Using the unnamed code, the volume per atom and electron–phonon coupling constant were calculated at the PBEsol level for 6 crystals that contain ruthenium, and the values are summarised in the following table.

| crystal | structure | volume per atom (Å³) | electron–phonon coupling λ |
|---|---|---|---|
| LaRu2Si2 | I4/mmm | 17.4 | 0.2 |
| Nb3Ru | Fm-3m | 16.3 | 0.3 |
| RuW | Cmmm | 14.6 | 0.4 |
| RhRu5 | R32 | 13.3 | 0.4 |
| TaCo2Ru | P4/mmm | 12.5 | 0.4 |
| Ru3Si2 | P-3m1 | 13.7 | 0.8 |

- Of the crystals considered, Ru3Si2 has the largest electron–phonon coupling constant, at 0.8, whereas LaRu2Si2, at 0.2, has the smallest.
- Broadly speaking, the volume per atom and the electron–phonon coupling constant move in opposite directions: where the former is larger, the latter is usually smaller.
- Ru3Si2 and TaCo2Ru depart from this pattern: with 13.7 Å³ against 12.5 Å³, Ru3Si2 has the larger volume per atom, yet its electron–phonon coupling constant of 0.8 is larger than the 0.4 found for TaCo2Ru.